## Films with (11-20) faces that contain oxygen: minimum direct gap, electron affinity and ionisation energy

The table lists minimum direct gap, electron affinity and ionisation energy for 7 films with (11-20) faces that contain oxygen. I calculated all values with HSE06 in VASP. The structures were relaxed beforehand with r2SCAN.

| crystal | crystal structure | film | minimum direct gap (eV) | electron affinity (eV) | ionisation energy (eV) |
|---|---|---|---|---|---|
| La2ZnNiO6(11-20) | R-3 | 11.0 Å | 1.934 | 5.3 | 7.144 |
| NaBiO3(11-20) | R-3 | 5.6 Å | 2.532 | 5.3 | 7.834 |
| ScInO3(11-20) | P3m1 | 8.4 Å | 3.632 | 3.3 | 6.803 |
| MgZnO2(11-20) | R3m | 6.5 Å | 3.740 | 3.0 | 6.668 |
| CaSb2O6(11-20) | P-31m | 5.3 Å | 3.966 | 4.1 | 8.078 |
| MgScGaO4(11-20) | R3m | 6.6 Å | 4.741 | 2.1 | 6.888 |
| KBrO3(11-20) | R3m | 8.9 Å | 5.859 | 1.8 | 7.577 |

The minimum direct gap ranges from 1.934 eV for La2ZnNiO6(11-20) to 5.859 eV for KBrO3(11-20). The electron affinity and the minimum direct gap tend to move in opposite directions here. Compare CaSb2O6(11-20) and ScInO3(11-20). The electron affinity of CaSb2O6(11-20) is larger (4.1 eV against 3.3 eV), but its minimum direct gap, 3.966 eV, is larger than that of ScInO3(11-20), 3.632 eV.